Below, the formation energy, minimum optical phonon frequency and maximum zone-centre phonon frequency without LO shift of 9 crystals that contain indium are shown. These values were obtained from PBE calculations in CP2K 2026.2.

| crystal | formation energy (eV/atom) | min. optical phonon at Γ (cm⁻¹) | max. phonon at Γ, no LO shift (cm⁻¹) |
|---|---|---|---|
| LiZr2InNi (Cmmm) | −0.2165 | 74 | 473.6 |
| AlIn2AsP2 (I-4m2) | −0.3532 | 55 | 386.6 |
| In3As2P (Imm2) | −0.2514 | 52 | 294.1 |
| La3InN (Pm-3m) | −0.8639 | 81 | 303.9 |
| InAg3O2 (R-3m) | −0.1944 | 26 | 452.7 |
| AlInBiAs (Pmm2) | −0.1053 | 46 | 302.4 |
| YInPd (half-Heusler) | −0.6495 | 108 | 148.4 |
| ScInO3 (R3c) | −2.5000 | 132 | 605.7 |
| In5As2P3 (I-4m2) | −0.2561 | 44 | 307.1 |

Crystals with a higher minimum optical phonon frequency mostly have a lower formation energy. This is a tendency, not a strict rule. One exception is LiZr2InNi compared with In5As2P3: LiZr2InNi has the higher minimum optical phonon frequency of the two (74 cm⁻¹ against 44 cm⁻¹), yet its formation energy is higher (−0.2165 eV/atom against −0.2561 eV/atom). The formation energy ranges from −2.5000 eV/atom for ScInO3 to −0.1053 eV/atom for AlInBiAs.